# Calculated values of mean nearest-neighbour distances for crystals of space group C2/m

In the table that follows, 11 crystals of space group C2/m are listed together with their mean nearest-neighbour distances. These values were not measured but calculated, with LDA in CP2K 2026.2. The mean atomic mass was derived from the formula of each crystal rather than from the calculations.

| crystal | mean nearest-neighbour distance (Å) | mean atomic mass (u) |
|---|---|---|
| Te | 3.153 | 128 |
| La2GeI2 | 3.118 | 121 |
| Ga3Tl5 | 3.096 | 154 |
| Bi2Te3 | 3.080 | 160 |
| Y2GeI2 | 2.927 | 101 |
| BiSbS3 | 2.568 | 85 |
| YSc4N5 | 2.200 | 34 |
| Ti5VN6 | 2.060 | 31 |
| In4GeO8 | 1.994 | 51 |
| Sc4GeO8 | 1.944 | 29 |
| Y2C3N6 | 1.418 | 27 |

Of all the crystals listed, Te had the largest mean nearest-neighbour distance and Y2C3N6 the smallest. As a tendency, the mean nearest-neighbour distance increased along with the mean atomic mass across the table. An exception was found in Bi2Te3 and Te. Although the mean atomic mass was higher for Bi2Te3 (160 u) than for Te (128 u), the mean nearest-neighbour distance of Bi2Te3 was smaller: 3.080 Å against 3.153 Å.